A table of ionisation energy and band gap for films that contain oxygen

Here we have 18 films that contain oxygen, and for each one the table lists the ionisation energy and band gap, all calculated with PBE0@PBE in GPAW 26.7.0. For the structures, we used ones already relaxed with PBE, a separate method from the one used here.

```
crystal         crystal structure    film  ionisation energy (eV)  band gap (eV)
Cs2O(11-20)                  R-3m  12.8 Å                    3.54           2.53
HfO2(010)                  P2_1/c  10.4 Å                    5.28           4.05
Si2P2O(010)                Cmc2_1   9.5 Å                    6.02           2.51
Mg2SO(110)                 P4/mmm  19.4 Å                    6.97           5.10
In2O3(0001)                  R-3c   4.9 Å                    7.20           3.27
Ta2O5(010)                   Cmmm  13.1 Å                    7.24           3.46
SrCO3(110)                   Pnma  11.2 Å                    7.40           5.91
MgZnO2(11-20)                P3m1   8.2 Å                    7.61           4.55
ZnO(110)              zinc blende   4.9 Å                    7.81           3.90
Si2N2O(010)                Cmc2_1  11.1 Å                    7.91           5.28
NbSi2BiO8(100)              I-4m2   6.9 Å                    7.93           4.46
NaSbO3(10-11)                 R-3  13.5 Å                    8.10           4.22
LaNbSi2O8(100)              I-4m2   3.5 Å                    8.30           4.16
TaAlO4(001)                  C2/m  18.6 Å                    8.54           6.47
ZrO2(100)                  Pca2_1   8.0 Å                    8.75           6.35
SiO2(100)                I4_1/amd   7.1 Å                    9.00           6.98
NbBO4(110)               I4_1/amd   4.4 Å                    9.43           5.17
HfSiO4(110)              I4_1/amd   7.0 Å                    9.51           6.74
```

Most of the time, the crystal with the larger band gap is also the one with the higher ionisation energy. Not every pair fits. With 5.91 eV, SrCO3(110) has a larger band gap than LaNbSi2O8(100) (4.16 eV), and still its ionisation energy of 7.40 eV is lower than that of LaNbSi2O8(100), 8.30 eV. Of all the crystals here, HfSiO4(110) gives the highest ionisation energy, 9.51 eV, and Cs2O(11-20) the lowest ionisation energy, 3.54 eV. Now Cs2O(11-20) and Si2P2O(010) are almost equal in band gap, 2.53 eV and 2.51 eV, yet their ionisation energy differs clearly, 3.54 eV against 6.02 eV.